Below are the mean nearest-neighbour distance, formation energy, Fermi velocity and density of states near the Fermi level of 9 crystals that contain gold, all calculated with PBE+D3(BJ) in VASP.

```
crystal   structure  mean nearest-neighbour distance (Å)  formation energy (eV/atom)  mean Fermi velocity (×10⁵ m/s)  DOS within 0.2 eV of the Fermi level (states/eV per atom)
LiAlAgAu      F-43m                                 2.72                      -0.268                           12.17                                                      0.263
Li2AuGe       F-43m                                 2.65                      -0.560                            9.95                                                      0.251
AuBiPF         P3m1                                 2.41                      -0.402                            5.31                                                      0.509
InAuAsI        P3m1                                 2.72                      -0.036                            4.67                                                      0.546
AlAuPCl         R3m                                 2.50                      -0.276                            4.60                                                      0.254
AuBiSe2        P3m1                                 2.71                       0.035                            4.12                                                      0.255
GaAuSeS        Pmm2                                 2.55                      -0.075                            3.26                                                      0.150
TlAuS2         P3m1                                 2.52                      -0.030                            3.03                                                      0.356
AlAuBrN         R3m                                 2.13                       0.250                            2.90                                                      0.456
```

Crystals with a higher Fermi velocity mostly have a lower formation energy, though not in every case. Compare LiAlAgAu with AuBiPF. The Fermi velocity of LiAlAgAu is higher (12.17 ×10⁵ m/s against 5.31 ×10⁵ m/s), and still its formation energy of -0.268 eV/atom is higher than that of AuBiPF, which is -0.402 eV/atom. Looking at formation energy, AlAuBrN comes out highest at 0.250 eV/atom and Li2AuGe lowest at -0.560 eV/atom.